# On the distance to the site's neighbours, density of states near the Fermi level, change in volume per atom and substitution energy of cadmium-doped crystals

In this section we turn to 7 cadmium-doped crystals, whose distance to the site's neighbours, density of states near the Fermi level, change in volume per atom and substitution energy were calculated with r2SCAN using the unnamed plane-wave code and are set out in the table below.

```
crystal  crystal structure                      defect  mean distance to neighbours (Å)  DOS within 0.4 eV of the Fermi level (states/eV per atom)  change in volume (%)  substitution energy (eV)
WSi2                I4/mmm  Cd-doped, cell of 48 atoms                             2.72                                                        0.2                 1.443                      5.32
NbN              NiAs type  Cd-doped, cell of 36 atoms                             2.33                                                        0.3                 1.041                      4.70
CoSi2             fluorite  Cd-doped, cell of 48 atoms                             2.60                                                        0.3                 2.756                      3.76
AlNi             CsCl type  Cd-doped, cell of 32 atoms                             2.63                                                        0.4                 3.056                      2.70
W                      bcc  Cd-doped, cell of 32 atoms                             2.81                                                        0.4                 0.401                      2.31
AlRu             CsCl type  Cd-doped, cell of 32 atoms                             2.73                                                        0.6                 1.465                      0.97
GaInSb2                R3m  Cd-doped, cell of 32 atoms                             2.76                                                        0.1                -0.442                      0.53
```

Comparing the distance to the site's neighbours with the substitution energy, one finds that a larger distance to the site's neighbours goes with a lower substitution energy in most of the table. A departure from this tendency is seen for Cd-doped WSi2 and Cd-doped CoSi2. Of the two, Cd-doped WSi2 has the larger distance to the site's neighbours, 2.72 Å compared with 2.60 Å, whereas its substitution energy, 5.32 eV, is higher than the 3.76 eV of Cd-doped CoSi2. Among these crystals the substitution energy is highest for Cd-doped WSi2, at 5.32 eV, and lowest for Cd-doped GaInSb2, at 0.53 eV.